Crystals of four elements: computed minimum direct gaps

Below you will find minimum direct gaps of 17 crystals of four elements. The numbers come from HSE06 calculations run in VASP. Before these calculations, the structures were relaxed with a different method, PBE. Keep in mind that the mean atomic mass is taken from the formula rather than calculated.

<table>
<tr><th>crystal</th><th>structure</th><th>mean atomic mass (u)</th><th>minimum direct gap (eV)</th></tr>
<tr><td>RbNaTiF6</td><td>F-43m</td><td>30.0</td><td>6.96</td></tr>
<tr><td>LuScAl2O6</td><td>P-3m1</td><td>37.0</td><td>5.93</td></tr>
<tr><td>ZrHfTi2O8</td><td>I-4m2</td><td>41.1</td><td>5.03</td></tr>
<tr><td>BaHfAl2O6</td><td>R32</td><td>46.6</td><td>4.61</td></tr>
<tr><td>NaZr2BiO6</td><td>P4mm</td><td>51.0</td><td>4.15</td></tr>
<tr><td>Na2TaNbO6</td><td>R3</td><td>41.6</td><td>4.05</td></tr>
<tr><td>TiSnPb2O6</td><td>Imm2</td><td>67.7</td><td>3.85</td></tr>
<tr><td>Zr2HfTiO8</td><td>P-4m2</td><td>44.7</td><td>3.81</td></tr>
<tr><td>ZnCdGe2O6</td><td>R3</td><td>41.9</td><td>3.50</td></tr>
<tr><td>Y2TaBiO7</td><td>Imma</td><td>61.8</td><td>3.20</td></tr>
<tr><td>Li2NbBiO6</td><td>R-3</td><td>41.2</td><td>2.78</td></tr>
<tr><td>Mg3TeSeS</td><td>P3m1</td><td>51.9</td><td>2.29</td></tr>
<tr><td>Al2InAs2P</td><td>Imm2</td><td>58.3</td><td>1.95</td></tr>
<tr><td>ZrCdSeC</td><td>P3m1</td><td>73.7</td><td>1.75</td></tr>
<tr><td>Cs2Sn2Br3Cl3</td><td>P-4m2</td><td>84.9</td><td>1.49</td></tr>
<tr><td>RbGeIBr2</td><td>P4/mmm</td><td>89.0</td><td>0.78</td></tr>
<tr><td>AlInSbP</td><td>P3m1</td><td>73.6</td><td>0.66</td></tr>
</table>

Sorting by minimum direct gap mostly sorts by mean atomic mass in reverse: crystals with a larger minimum direct gap generally show a lower mean atomic mass. Compare NaZr2BiO6 with Li2NbBiO6: NaZr2BiO6 has the larger minimum direct gap, 4.15 eV against 2.78 eV, and still its mean atomic mass is higher, 51.0 u against 41.2 u.

TiSnPb2O6 and Mg3TeSeS do not follow the trend either. The minimum direct gap of TiSnPb2O6 is larger (3.85 eV versus 2.29 eV), while its mean atomic mass is higher (67.7 u versus 51.9 u for Mg3TeSeS). For minimum direct gap, the range runs from 0.66 eV for AlInSbP up to 6.96 eV for RbNaTiF6. For minimum direct gap, the mean is 5.05 eV across the 3 crystals that contain sodium and 2.97 eV across the others.